Volume per atom and density computed for crystals that contain oxygen

Calculations with MACE-MPA-0 in MACE were carried out for 14 crystals that contain oxygen, and the resulting volume per atom and density are tabulated below.

| crystal | structure | volume per atom (Å³) | density (g/cm³) |
|---|---|---|---|
| Li8PbO6 | R-3 | 9.59 | 4.140 |
| CaHfAl2O6 | R32 | 10.08 | 6.074 |
| Hf2TiGeO8 | P-42m | 10.49 | 7.985 |
| Hf2SiGeO8 | I-4m2 | 11.44 | 7.085 |
| LiCdO2 | R-3m | 11.49 | 5.468 |
| PbGeO3 | cubic perovskite | 11.98 | 9.090 |
| FeRuSb2O6 | C2/m | 13.10 | 6.295 |
| HfSnO4 | I4_1/amd | 13.39 | 7.464 |
| ZrRuSnPbO6 | R3m | 14.04 | 7.266 |
| Ba2HfTiO6 | Pmm2 | 14.19 | 6.988 |
| WMo3O12 | P4 | 14.49 | 4.754 |
| Au6SbAsO8 | P23 | 15.53 | 10.067 |
| Na2GeO2 | C2/c | 17.14 | 2.919 |
| Rb2MoO4 | C2/m | 21.68 | 3.620 |

For these crystals, the volume per atom shows no clear dependence on the density. For the densities given here, the mean atomic mass (in u) is divided by the volume per atom (in Å³), and the result is multiplied by 1.6605 to obtain g/cm³. Among the crystals listed, the density is highest for Au6SbAsO8 at 10.067 g/cm³ and lowest for Na2GeO2 at 2.919 g/cm³.